For 13 crystals that contain palladium, the table gives elastic constant C11 and minimum optical phonon frequency. The values come from PBEsol calculations run in VASP 6.6.1.

| crystal | C11 (GPa) | min. optical phonon at Γ (cm⁻¹) |
|---|---|---|
| Rb2PdC2 (P-3m1) | 36.1 | 37.2 |
| K4PdPt (R-3m) | 23.6 | 37.3 |
| CaPdTe (I4_1md) | 89.5 | 38.5 |
| LuPd2Pb (Heusler) | 132.4 | 75.8 |
| LiPdSn2 (Heusler) | 96.5 | 77.8 |
| NiPdBi2 (P-3m1) | 142.3 | 94.9 |
| LiMgPdSb (F-43m) | 90.2 | 100.1 |
| Zr3Al3Cu2Pd (P-62m) | 218.7 | 131.2 |
| MgPd3 (Cu3Au type) | 185.1 | 140.7 |
| LiGa2Pd (Heusler) | 111.9 | 147.4 |
| CoNiPd (I4mm) | 380.8 | 148.0 |
| PdPt (P4/mmm) | 370.1 | 150.5 |
| PdMo3 (Cu3Au type) | 344.8 | 164.9 |

On the whole, elastic constant C11 follows minimum optical phonon frequency: where the minimum optical phonon frequency is higher, the elastic constant C11 tends to be higher. LiMgPdSb and LuPd2Pb go against this: LiMgPdSb has the higher minimum optical phonon frequency of the two (100.1 cm⁻¹ against 75.8 cm⁻¹), yet its elastic constant C11 is lower, 90.2 GPa against 132.4 GPa. Another case runs against the tendency. The minimum optical phonon frequency of LiGa2Pd (147.4 cm⁻¹) is higher than that of NiPdBi2 (94.9 cm⁻¹), whereas the elastic constant C11 of LiGa2Pd (111.9 GPa) is lower than the elastic constant C11 of NiPdBi2 (142.3 GPa). LiGa2Pd and CoNiPd match closely in minimum optical phonon frequency (147.4 cm⁻¹, 148.0 cm⁻¹) and still differ clearly in elastic constant C11 (111.9 GPa, 380.8 GPa). The minimum optical phonon frequency is highest for PdMo3 and lowest for Rb2PdC2, at 164.9 cm⁻¹ and 37.2 cm⁻¹ respectively.